We calculate the volume per atom and density of 10 crystals of space group Pa-3 with PBE+D3(BJ), using VASP, and collect the results in the table below. Only the mean atomic mass derives from the formula itself, not from the calculations.

| crystal | volume per atom (Å³) | mean atomic mass (u) | density (g/cm³) |
|---|---|---|---|
| TaTe2 | 26.14 | 145 | 9.235 |
| IrS2 | 15.37 | 85 | 9.233 |
| RuSe2 | 17.45 | 86 | 8.213 |
| HfSe2 | 23.26 | 112 | 8.005 |
| SnSe2 | 24.98 | 92 | 6.130 |
| ZrSe2 | 23.76 | 83 | 5.804 |
| SiSe2 | 19.09 | 62 | 5.393 |
| SnS2 | 20.98 | 61 | 4.824 |
| GeS2 | 17.69 | 46 | 4.278 |
| SiS2 | 15.27 | 31 | 3.342 |

The mean atomic mass and the density follow a common tendency, with a higher mean atomic mass generally going with a higher density. HfSe2 departs from this trend: its mean atomic mass is higher than that of IrS2 (112 u against 85 u), yet its density is lower (8.005 g/cm³ against 9.233 g/cm³). Although the atoms of HfSe2 are heavier, it is the less dense of the two because they take up more room, with a volume per atom of 23.26 Å³ against 15.37 Å³ for IrS2. Since density is the mean atomic mass divided by the volume per atom, this difference in volume accounts for the result. In the series SiS2 3.342 g/cm³, GeS2 4.278 g/cm³, SnS2 4.824 g/cm³, where only one element moves down its group, the density rises at every step. Of all crystals listed, TaTe2 shows the highest density, at 9.235 g/cm³, while SiS2 shows the lowest, at 3.342 g/cm³.